With PBE in SIESTA, the effective electron mass, formation energy and band gap were calculated for 9 crystals of space group C2/m that contain nitrogen. The results are listed in the table. The mean atomic mass is not a result of the calculations. It follows from the formula. It is known that PBE usually gives band gaps smaller than those measured.

| crystal | electron mass (mₑ) | mean atomic mass (u) | formation energy (eV/atom) | band gap (eV) |
|---|---|---|---|---|
| ScBiN2 | 0.4 | 70 | -0.63 | 0.42 |
| YScIn2N4 | 0.2 | 52 | -0.93 | 1.67 |
| ScInN2 | 0.2 | 47 | -0.95 | 1.36 |
| Y2Sc2GaN5 | 0.3 | 41 | -1.61 | 0.58 |
| Sc5In2N7 | 0.5 | 39 | -1.46 | 0.91 |
| YSc6InN8 | 0.3 | 37 | -1.80 | 0.41 |
| Y2Sc2AlN5 | 0.3 | 36 | -1.79 | 0.30 |
| Sc5GaN6 | 0.3 | 32 | -1.83 | 0.36 |
| YSc4Al2N7 | 0.3 | 30 | -1.80 | 0.39 |

The band gap ranges from 0.30 eV for Y2Sc2AlN5 to 1.67 eV for YScIn2N4. Crystals with a higher mean atomic mass mostly have a larger band gap as well. This is a tendency, not a strict rule.

Against this tendency, the band gap of ScBiN2 (0.42 eV) is smaller than that of ScInN2 (1.36 eV), although ScBiN2 has a higher mean atomic mass (70 u against 47 u). Of these crystals, 4 contain indium. Their mean band gap is 1.09 eV. For the others, it is 0.41 eV.